The table below lists the lattice parameter a and Debye temperature of 7 crystals of the ReO3 type, calculated with r2SCAN in VASP 6.6.1. The calculations do not produce the mean atomic mass, which is determined by the formula of each crystal.

| crystal | a (Å) | mean atomic mass (u) | elastic Debye temperature (K) |
|---|---|---|---|
| ScF3 | 4.042 | 25.49 | 537.5 |
| MoO3 | 3.789 | 35.99 | 733.3 |
| WO3 | 3.798 | 57.96 | 610.9 |
| ReO3 | 3.766 | 58.55 | 595.0 |
| OsO3 | 3.747 | 59.56 | 571.4 |
| WS3 | 4.657 | 70.00 | 355.2 |
| WSe3 | 4.906 | 105.19 | 256.1 |

Sorting the table by lattice parameter a shows the Debye temperature generally decreasing, with some exceptions. For MoO3 and OsO3 the pattern is reversed: MoO3 has the larger lattice parameter a (3.789 Å vs 3.747 Å) but the higher Debye temperature (733.3 K vs 571.4 K). Along WO3 610.9 K, WS3 355.2 K, WSe3 256.1 K, one element moves down its group and the Debye temperature falls at each step. The mean Debye temperature is 627.6 K among the 4 crystals that contain oxygen and 382.9 K among the rest.